### Comparing minimum direct gap, formation energy and effective electron mass across crystals of two elements

In this example we look at 17 crystals of two elements. For each of them the table gives the minimum direct gap, formation energy and effective electron mass, all calculated with PBEsol using VASP.

```
crystal     structure  minimum direct gap (eV)  formation energy (eV/atom)  electron mass (mₑ)
BaF2             Pnma                    7.013                     -3.8980               0.568
AlN         rock salt                    5.653                     -1.4167               0.391
KCl         rock salt                    5.091                     -1.9834               0.437
GaF3             R-3c                    4.992                     -2.6312               0.497
Y2O3            P-3m1                    4.532                     -3.6530               0.777
LiI          wurtzite                    4.317                     -1.3680               0.336
TiO2         P6_3/mmc                    3.301                     -3.0481               0.992
AgCl        rock salt                    3.067                     -0.4158               0.256
CaSe        rock salt                    2.842                     -2.0441               0.371
Ta2O5            Pmm2                    2.632                     -2.8736               0.560
Ga2O3            Pbcn                    2.570                     -1.9083               0.209
Na2S     antifluorite                    2.417                     -1.0667               0.280
Ga4Br7           R-3m                    1.890                     -0.7704               0.466
SnS2            I-42d                    1.753                     -0.3180               0.294
Mg3P2           Pn-3m                    1.111                     -0.4717               0.303
Si3Ge5            R3m                    0.610                      0.0138               0.266
SiGe5            P2_1                    0.599                      0.1192               0.109
```

In most cases, the crystal with the higher formation energy of a pair is also the one whose minimum direct gap is smaller, so one property tends to fall as the other rises. An exception can be found in AlN and TiO2. With -1.4167 eV/atom, AlN has a higher formation energy than TiO2 with -3.0481 eV/atom, yet its minimum direct gap (5.653 eV) is larger than the minimum direct gap of TiO2 (3.301 eV). Reading down the column, we find that the minimum direct gap is largest for BaF2, at 7.013 eV, and smallest for SiGe5, at 0.599 eV.